Films that contain lead: ionisation energy, mean nearest-neighbour distance, minimum direct gap and electron affinity

For 6 films that contain lead, the table gives the ionisation energy, mean nearest-neighbour distance, minimum direct gap and electron affinity as obtained from PBE calculations carried out with SIESTA.

```
crystal           crystal structure                    film  ionisation energy (eV)  mean nearest-neighbour distance (Å)  minimum direct gap (eV)  electron affinity (eV)
PbSnS2(10-10)                  R-3m                   4.8 Å                     4.8                                2.675                     0.78                     4.0
Pb2TeS(110)                  P4/mmm                   9.5 Å                     4.4                                3.027                     0.39                     4.0
CdPbSeS(10-10)               P6_3mc                   3.6 Å                     5.1                                2.657                     1.64                     3.7
PbF2(111)                  fluorite                   3.5 Å                     6.7                                2.594                     4.22                     3.1
Pb2SeS(11-20)                  R-3m                   4.3 Å                     4.7                                2.795                     1.87                     2.9
BaSr2PbO4(11-20)                  –  8 Å, Pb at the surface                     3.5                                2.365                     2.75                     1.0
```

There is a general tendency in the table for the mean nearest-neighbour distance to be smaller when the minimum direct gap is larger. PbF2(111) and BaSr2PbO4(11-20) show that the rule can fail. The minimum direct gap is larger for PbF2(111) (4.22 eV) than for BaSr2PbO4(11-20) (2.75 eV), whereas the mean nearest-neighbour distance is larger for PbF2(111) (2.594 Å) than for BaSr2PbO4(11-20) (2.365 Å).